The table below collects the mean nearest-neighbour distance, density of states near the Fermi level and product of resistivity and mean free path of 17 crystals that contain tungsten, all of which were calculated at the PBEsol level with Quantum ESPRESSO 7.5. These calculations leave open whether each of the crystals can be made, and several of them have so far existed only on paper.

```
crystal           mean nearest-neighbour distance (Å)  DOS within 0.2 eV of the Fermi level (states/eV per atom)  resistivity × mean free path (×10⁻¹⁶ Ω m²)
Nb2WCN2 (P3m1)                                   2.19                                                      0.197                                       37.52
Nb2WCN2 (P-6m2)                                  2.18                                                      0.271                                       24.46
HfVWC2 (R3m)                                     2.12                                                      0.319                                       15.48
ZrVWC2 (R3m)                                     2.12                                                      0.333                                       14.94
HfWC (P3m1)                                      2.17                                                      0.353                                       51.26
TaWMo (I4mm)                                     2.73                                                      0.377                                        9.33
NbWMo (I4mm)                                     2.73                                                      0.422                                        8.70
TaW2 (CdI2 type)                                 2.75                                                      0.424                                        8.60
TaWMo2 (Cmm2)                                    2.71                                                      0.443                                        9.04
VW2N3 (P-6m2)                                    2.13                                                      0.469                                        7.40
AlIrWMo (Pmmm)                                   2.61                                                      0.476                                       12.08
Al3W2 (I4/mmm)                                   2.65                                                      0.489                                       12.13
TiAl2W (Cmmm)                                    2.73                                                      0.537                                       12.76
IrRuWMo (Pmmm)                                   2.73                                                      0.764                                        5.76
VW (Cmmm)                                        2.62                                                      0.901                                        5.91
Ti2W3 (I4/mmm)                                   2.70                                                      1.171                                        7.27
TiW (Cmmm)                                       2.71                                                      1.344                                        4.99
```

On the whole, the product of resistivity and mean free path and the density of states near the Fermi level move in opposite directions: where the product of resistivity and mean free path is larger, the density of states near the Fermi level is usually lower. A counterexample is provided by TiAl2W, whose product of resistivity and mean free path is larger than that of NbWMo (12.76 ×10⁻¹⁶ Ω m² against 8.70 ×10⁻¹⁶ Ω m²) while its density of states near the Fermi level is higher (0.537 states/eV per atom against 0.422 states/eV per atom). Another case runs against the tendency. Although the product of resistivity and mean free path of Al3W2 (12.13 ×10⁻¹⁶ Ω m²) is larger than that of TaW2 (8.60 ×10⁻¹⁶ Ω m²), its density of states near the Fermi level, at 0.489 states/eV per atom, is higher than the 0.424 states/eV per atom found for TaW2. Averaged over the 5 crystals that contain carbon, the product of resistivity and mean free path is 28.73 ×10⁻¹⁶ Ω m², while the other crystals average 8.66 ×10⁻¹⁶ Ω m². With almost matching products of resistivity and mean free path of 7.40 ×10⁻¹⁶ Ω m² and 7.27 ×10⁻¹⁶ Ω m², VW2N3 and Ti2W3 nonetheless differ distinctly in density of states near the Fermi level (0.469 states/eV per atom versus 1.171 states/eV per atom). Of the crystals in the table, HfWC has the largest product of resistivity and mean free path, at 51.26 ×10⁻¹⁶ Ω m², while TiW has the smallest, at 4.99 ×10⁻¹⁶ Ω m².